### Values of maximum gap near the Fermi level and maximum atomic spin moment across point defects in crystals that contain magnesium

We ran r2SCAN calculations in the unnamed code on 14 point defects in crystals that contain magnesium and collected their maximum gap near the Fermi level and maximum atomic spin moment in the table below.

| crystal | crystal structure | defect | max. gap near the Fermi level (eV) | max. spin moment of an atom (μB) |
|---|---|---|---|---|
| Mg6NiO8 | Fm-3m | Mg interstitial, cell of 31 atoms | 2.2 | 0.9 |
| Mg4ZnCdO6 | Pm | Mg vacancy (site 2 of 4), cell of 23 atoms | 2.8 | 0.4 |
| MgZn6Te2Se5 | R3m | Sb-doped, cell of 42 atoms | 0.6 | 0.4 |
| MgS | rock salt | P-doped, cell of 54 atoms | 2.8 | 0.4 |
| Mg2SiO4 | spinel | As-doped, cell of 28 atoms | 1.2 | 0.3 |
| MgSiO3 | Pnma | As-doped, cell of 40 atoms | 2.1 | 0.3 |
| MgZn3Cd2O6 | Cm | Cd vacancy (site 2 of 2), cell of 35 atoms | 1.1 | 0.3 |
| MgSe | zinc blende | Bi-doped, cell of 54 atoms | 1.8 | 0.3 |
| MgTiO3 | – | Mg-on-Ti antisite, sheet, cell of 30 atoms | 3.2 | 0.3 |
| Mg2CdSeS2 | Cmc2_1 | Au-doped, cell of 36 atoms | 1.9 | 0.3 |
| Mg2Cd2Te3Se | C2 | 5.56% Sb | 1.2 | 0.2 |
| MgCN2 | R-3m | close pair of Ge dopants, cell of 64 atoms | 1.6 | 0.2 |
| Mg3ZnO4 | Cmmm | Zn vacancy, cell of 31 atoms | 4.3 | 0.2 |
| La2MgGeO6 | R-3 | Bi-doped, cell of 70 atoms | 2.3 | 0.2 |

Of all the entries, the Zn vacancy in Mg3ZnO4 has the largest maximum gap near the Fermi level, at 4.3 eV, and Sb-doped MgZn6Te2Se5 has the smallest, at 0.6 eV. We see no clear connection between the maximum atomic spin moment and the maximum gap near the Fermi level in these crystals. The mean maximum gap near the Fermi level is 1.4 eV among the 4 crystals that contain selenium and 2.4 eV among the rest.